Calculated with PBE in VASP, the lattice parameter a and maximum atomic spin moment of 12 crystals of the WC type are set out below.

```
crystal,a (Å),max. spin moment of an atom (μB)
TiAu,2.9755,0.5
NiPt,2.7212,0.8
NiPd,2.7063,0.8
AgRu,2.7320,0.9
HfV,3.1007,1.1
TmSc,3.4332,1.2
HfFe,3.1354,1.5
ErLu,3.5606,2.4
FeCo,2.4996,2.4
FeNi,2.5141,2.5
FePd,2.7236,2.9
TbTe,4.2010,5.7
```

In this table the lattice parameter a and the maximum atomic spin moment show no clear relation. Of the crystals listed, TbTe has the largest lattice parameter a (4.2010 Å) and FeCo the smallest lattice parameter a (2.4996 Å). Taking the 3 crystals that contain nickel separately gives a mean lattice parameter a of 2.6472 Å, while the remaining crystals average 3.1513 Å.